### Memo on maximum gap near the Fermi level and maximum atomic spin moment of point defects in crystals that contain fluorine

The maximum gap near the Fermi level and maximum atomic spin moment of 10 point defects in crystals that contain fluorine are tabulated below. I obtained them from calculations with LDA, carried out in Quantum ESPRESSO.

```
crystal    crystal structure                                           defect  max. gap near the Fermi level (eV)  max. spin moment of an atom (μB)
RbMnF3      cubic perovskite                       Ga-doped, cell of 40 atoms                               0.992                              4.03
Li3FeF6                P-31m                       Ni-doped, cell of 30 atoms                               1.224                              3.76
MgF2                  rutile   25% O, −2.4% biaxial strain in the (001) plane                               5.472                              0.76
VF4                        –                Mo-doped, sheet, cell of 20 atoms                               2.906                              0.74
BaCaCl2F2               P4mm                        O-doped, cell of 24 atoms                               3.919                              0.63
CaClF                 P4/nmm  25% O, +0.75% biaxial strain in the (001) plane                               5.012                              0.56
Sr2CaF6                P-3m1                Cu interstitial, cell of 37 atoms                               1.744                              0.29
MgZnF4                  Cmmm                     Mg vacancy, cell of 23 atoms                               5.238                              0.20
SrF2                fluorite                     Sr vacancy, cell of 23 atoms                               7.082                              0.19
CaF2                fluorite                      F vacancy, cell of 23 atoms                               5.707                              0.03
```

The data show an inverse link between maximum gap near the Fermi level and maximum atomic spin moment, although some crystals may not follow it. Not every crystal fits. Compared with the Cu interstitial in Sr2CaF6, MgF2 with 25% O has a larger maximum gap near the Fermi level (5.472 eV versus 1.744 eV) but a larger maximum atomic spin moment (0.76 μB versus 0.29 μB). I find the largest maximum gap near the Fermi level for the Sr vacancy in SrF2, 7.082 eV, and the smallest maximum gap near the Fermi level for Ga-doped RbMnF3, 0.992 eV.